## Crystals of two elements: band gaps

For 15 crystals of two elements, the band gaps were calculated with LAK using VASP 6.6.1, and the results are collected in the following table. The crystal structures were relaxed beforehand with a different method, r2SCAN+D3(BJ). The mean atomic mass is derived from the composition given by the formula, not from any calculation.

| crystal | structure | band gap (eV) | mean atomic mass (u) |
|---|---|---|---|
| MoS2 | P2_1/m | 0.00 | 53 |
| TaS2 | R3m | 0.00 | 82 |
| SnS2 | CdI2 type | 2.13 | 61 |
| SnS2 | P6_3/mmc | 0.70 | 61 |
| H2O | Cmc2_1 | 5.62 | 6 |
| TiSe2 | CdI2 type | 0.00 | 69 |
| SiP | Cmc2_1 | 1.68 | 30 |
| GeBr4 | P-43m | 2.91 | 78 |
| PtS2 | CdI2 type | 0.94 | 86 |
| GaSe | P6_3/mmc | 1.70 | 74 |
| TiS2 | CdI2 type | 0.36 | 37 |
| InTe | R3m | 0.88 | 121 |
| MoS2 | P6_3/mmc | 1.05 | 53 |
| AsI3 | R-3 | 2.42 | 114 |
| HfS2 | CdI2 type | 1.59 | 81 |

Averaged over the 8 crystals that contain sulfur, the band gap is 0.85 eV. For the remaining crystals the mean is 2.17 eV. No clear connection between the band gap and the mean atomic mass can be seen among these crystals.